Calculated surface energy and mean nearest-neighbour distance of films with (10-10) faces

The table below lists 12 films with (10-10) faces with their surface energy and mean nearest-neighbour distance, all calculated with PET-OMAD-S in UPET.

| crystal | crystal structure | film | surface energy (J/m²) | mean nearest-neighbour distance (Å) |
|---|---|---|---|---|
| MoB2(10-10) | P6_3/mmc | 7.6 Å | 3.1 | 1.89 |
| CuPtSn2(10-10) | P-3m1 | 7.1 Å | 0.9 | 2.61 |
| K(10-10) | P6_3/mmc | 8.2 Å | 0.1 | 4.60 |
| Na2AgSn(10-10) | P6_3/mmc | 8.4 Å | 0.6 | 2.92 |
| MoP(10-10) | NiAs type | 14.0 Å | 1.5 | 2.40 |
| PtSb(10-10) | NiAs type | 11.0 Å | 0.7 | 2.72 |
| RhTe2(10-10) | CdI2 type | 10.2 Å | 0.8 | 2.60 |
| Zr2VN3(10-10) | P-3m1 | 8.1 Å | 2.5 | 2.06 |
| ZrHf(10-10) | R-3m | 4.5 Å | 1.6 | 2.95 |
| W2Mo(10-10) | CdI2 type | 7.7 Å | 3.7 | 2.58 |
| MgAl(10-10) | R-3m | 9.6 Å | 0.8 | 2.85 |
| Pd2Si(10-10) | P-62m | 22.4 Å | 1.7 | 2.44 |

- There is a tendency for the surface energy to be lower where the mean nearest-neighbour distance is larger.
- An exception to this is ZrHf(10-10) compared with RhTe2(10-10). Its mean nearest-neighbour distance is larger (2.95 Å against 2.60 Å), and still its surface energy (1.6 J/m²) is higher than that of RhTe2(10-10) (0.8 J/m²).
- The comparison of W2Mo(10-10) with MoP(10-10) likewise goes against the trend. The mean nearest-neighbour distance of W2Mo(10-10) is larger (2.58 Å vs. 2.40 Å), yet the surface energy of W2Mo(10-10) is higher (3.7 J/m² vs. 1.5 J/m²).